Below are 9 crystals that contain selenium. Their maximum zone-centre phonon frequency without LO shift and shear modulus were calculated with PET-OMat-S+D3(BJ). The program was UPET 0.3.1. Unlike the other values, the mean atomic mass is fixed by the formula.

\begin{tabular}{lrrrr}
\hline
crystal & structure & max. phonon at Γ, no LO shift (cm⁻¹) & mean atomic mass (u) & shear modulus (GPa) \\
\hline
Zr3SnSe7S & P3m1 & 307.20 & 81.4 & 24.4 \\
BiSbSe3 & C2/m & 193.13 & 113.5 & 19.7 \\
ZnCd3SeS3 & R3m & 286.76 & 72.2 & 19.1 \\
Sn3SeS5 & P3m1 & 350.16 & 66.2 & 18.8 \\
Sb6Te7Se2 & C2/m & 166.76 & 118.8 & 18.6 \\
InSb3Te4Se2 & Pm & 173.68 & 114.8 & 17.9 \\
Ga2InSe3 & Cm & 285.62 & 81.9 & 17.2 \\
Ga3In3Te2Se4 & Cm & 253.52 & 93.7 & 15.1 \\
Cd5HgTe3Se3 & Cm & 179.51 & 115.2 & 11.5 \\
\hline
\end{tabular}

Sn3SeS5 has the highest maximum zone-centre phonon frequency without LO shift, with 350.16 cm⁻¹. Sb6Te7Se2 has the lowest, with 166.76 cm⁻¹. As a rule, a higher mean atomic mass goes with a lower maximum zone-centre phonon frequency without LO shift in this table. Not every pair follows the trend. For Zr3SnSe7S, the mean atomic mass is 81.4 u and the maximum zone-centre phonon frequency without LO shift is 307.20 cm⁻¹. For ZnCd3SeS3, they are 72.2 u and 286.76 cm⁻¹. So Zr3SnSe7S has the higher mean atomic mass but the higher maximum zone-centre phonon frequency without LO shift. Group the crystals by whether they contain sulfur. There are 3 that do, with a mean maximum zone-centre phonon frequency without LO shift of 314.71 cm⁻¹. The others have a mean maximum zone-centre phonon frequency without LO shift of 208.70 cm⁻¹.